### Values of change in volume per atom, distance to the site's neighbours and maximum atomic spin moment for point defects in crystals that contain selenium

Each of the 6 point defects in crystals that contain selenium below is given with its change in volume per atom, distance to the site's neighbours and maximum atomic spin moment. These were calculated with PBE+D3(BJ) in VASP.

| crystal | crystal structure | defect | change in volume (%) | mean distance to neighbours (Å) | max. spin moment of an atom (μB) |
|---|---|---|---|---|---|
| NbMoTe2Se2 | P-6m2 | 11.1% V | -0.35 | 2.53 | 0.987 |
| PtSnSe2S2 | P3m1 | N-doped, cell of 24 atoms | -1.79 | 2.17 | 0.510 |
| TaVSe4 | P-6m2 | 25% Sb, −0.8% biaxial strain in the (0001) plane | 4.22 | 2.83 | 1.007 |
| VSe2 | CdI2 type | Cl-doped, cell of 27 atoms | -0.40 | 2.51 | 0.121 |
| VWSe2S2 | P-6m2 | P-doped, cell of 24 atoms | -1.20 | 2.33 | 0.528 |
| Mo2SeS3 | Pmn2_1 | 12.5% Fe | -0.58 | 2.33 | 1.788 |

At 2.83 Å, the distance to the site's neighbours of TaVSe4 with 25% Sb is the largest here. The distance to the site's neighbours of N-doped PtSnSe2S2, 2.17 Å, is the smallest. Most pairs of crystals follow one pattern. The one with the larger change in volume per atom also has the larger distance to the site's neighbours. Averaged over the 3 crystals that contain sulfur, the distance to the site's neighbours is 2.28 Å. For the others it is 2.62 Å.